Below are transverse speeds of sound of 14 crystals that contain sulfur. We calculated them with tblite at the GFN1-xTB level. The mean atomic mass is not a calculated result. It follows from the formula.

```
crystal      structure  transverse speed of sound (km/s)  mean atomic mass (u)
TiS2             Fd-3m                             2.373                  37.3
TiS2              Pa-3                             4.148                  37.3
Ti3SeS2          P-6m2                             2.860                  47.8
HfTi3S8          P-4m2                             2.517                  48.2
ZrS2            Pca2_1                             2.838                  51.8
ZrS2          fluorite                             2.627                  51.8
Nb2Mo2SeS5          Pm                             2.772                  61.7
Nb5S4             I4/m                             2.245                  65.9
Zr2HfWS8          C2/m                             1.598                  66.8
ZrWS4               Pc                             2.308                  67.2
Nb2Mo2Se3S3         Pm                             2.471                  71.1
Nb2Mo2Se5S          Pm                             2.360                  80.5
Zr3HfSe7S           C2                             1.981                  86.4
AgW3S3          P6_3/m                             1.632                 107.9
```

The transverse speed of sound and the mean atomic mass tend to move in opposite directions. The tendency does not hold for ZrS2 (Pca2_1) compared with TiS2 (Fd-3m). ZrS2 (Pca2_1) has the higher transverse speed of sound, 2.838 km/s against 2.373 km/s. Its mean atomic mass of 51.8 u is still higher than the 37.3 u of TiS2 (Fd-3m). The highest transverse speed of sound in the table belongs to TiS2 (Pa-3), at 4.148 km/s. The lowest belongs to Zr2HfWS8, at 1.598 km/s. The transverse speed of sound of TiS2 (Fd-3m) (2.373 km/s) is close to that of Nb2Mo2Se5S (2.360 km/s). The mean atomic mass, however, is 37.3 u for TiS2 (Fd-3m) and 80.5 u for Nb2Mo2Se5S.